**A table of mean nearest-neighbour distance and band gap for sheets that contain chlorine**

We used VASP 6.6.1 with PBE to calculate the mean nearest-neighbour distance and band gap of 14 sheets that contain chlorine. The table shows what came out.

| crystal | mean nearest-neighbour distance (Å) | band gap (eV) |
|---|---|---|
| LiAlCl4 | 2.3538 | 4.602 |
| LiScCl4 | 2.4964 | 3.121 |
| SbAsI3Cl3 | 2.5204 | 2.784 |
| Sb2As2I6Br3Cl3 | 2.5697 | 2.664 |
| Zn3Si2GeCl18 | 2.2971 | 2.416 |
| GaTeCl | 2.3523 | 2.296 |
| Ti2ZnHgCl4O4 | 2.1344 | 2.111 |
| YInTe2Cl2 | 2.6831 | 1.870 |
| MnCl2 | 2.5505 | 1.805 |
| Co2Br3Cl3 | 2.3137 | 1.014 |
| CuAuCl2O4 | 1.7343 | 0.875 |
| VCl3 | 2.3828 | 0.000 |
| YCl | 2.7810 | 0.000 |
| TiCl2 | 2.4823 | 0.000 |

The band gap and the mean nearest-neighbour distance do not seem to be connected in any clear way here. The mean nearest-neighbour distance ranges from 1.7343 Å for CuAuCl2O4 up to 2.7810 Å for YCl.